Computed shear modulus, bulk modulus and density of crystals that contain cobalt

We run UPET 0.3.1 with PET-OMat-S on 9 crystals that contain cobalt and report their calculated shear modulus, bulk modulus and density in the table. Unlike the other columns, the mean atomic mass depends only on the formula.

<table>
<tr><th>crystal</th><th>structure</th><th>mean atomic mass (u)</th><th>shear modulus (GPa)</th><th>bulk modulus (GPa)</th><th>density (g/cm³)</th></tr>
<tr><td>Co4C</td><td>Pm-3m</td><td>49.5</td><td>85.28</td><td>216</td><td>8.0</td></tr>
<tr><td>MnFe3CoNi3</td><td>P-4m2</td><td>57.2</td><td>83.68</td><td>98</td><td>8.5</td></tr>
<tr><td>YCoAgB2</td><td>I-4m2</td><td>55.5</td><td>74.94</td><td>151</td><td>7.2</td></tr>
<tr><td>Li2CrCoO4</td><td>C2/m</td><td>23.6</td><td>69.23</td><td>129</td><td>4.5</td></tr>
<tr><td>Co6AgIr</td><td>P-3m1</td><td>81.7</td><td>64.06</td><td>168</td><td>11.1</td></tr>
<tr><td>Co3Cu3Sb2</td><td>Amm2</td><td>76.4</td><td>47.43</td><td>123</td><td>9.3</td></tr>
<tr><td>CoAgSiGe</td><td>Pmc2_1</td><td>66.9</td><td>31.27</td><td>102</td><td>7.3</td></tr>
<tr><td>InCoAgPd</td><td>P3m1</td><td>97.0</td><td>28.67</td><td>102</td><td>9.6</td></tr>
<tr><td>AlCo2Ag2As</td><td>P3m1</td><td>72.6</td><td>25.24</td><td>91</td><td>7.9</td></tr>
</table>

Crystals with a higher density mostly have a higher mean atomic mass as well. An exception is Co4C, whose density of 8.0 g/cm³ is higher than that of CoAgSiGe (7.3 g/cm³), while its mean atomic mass, 49.5 u, is lower than that of CoAgSiGe, 66.9 u. With a volume per atom of 15.2 Å³ against 10.2 Å³, the atoms of CoAgSiGe take up more room than those of Co4C. This outweighs their greater mass and makes CoAgSiGe the less dense crystal. MnFe3CoNi3 and AlCo2Ag2As likewise break the pattern. MnFe3CoNi3 shows the higher density, 8.5 g/cm³ compared with 7.9 g/cm³, but its mean atomic mass is lower, at 57.2 u compared with 72.6 u for AlCo2Ag2As. Density divides mean atomic mass by volume per atom. For AlCo2Ag2As the volume per atom is 15.3 Å³, for MnFe3CoNi3 it is 11.2 Å³, and this extra room makes AlCo2Ag2As the less dense of the two even though its atoms are heavier. At 11.1 g/cm³, the density of Co6AgIr exceeds that of every other crystal here, and at 4.5 g/cm³, the density of Li2CrCoO4 falls below all the rest.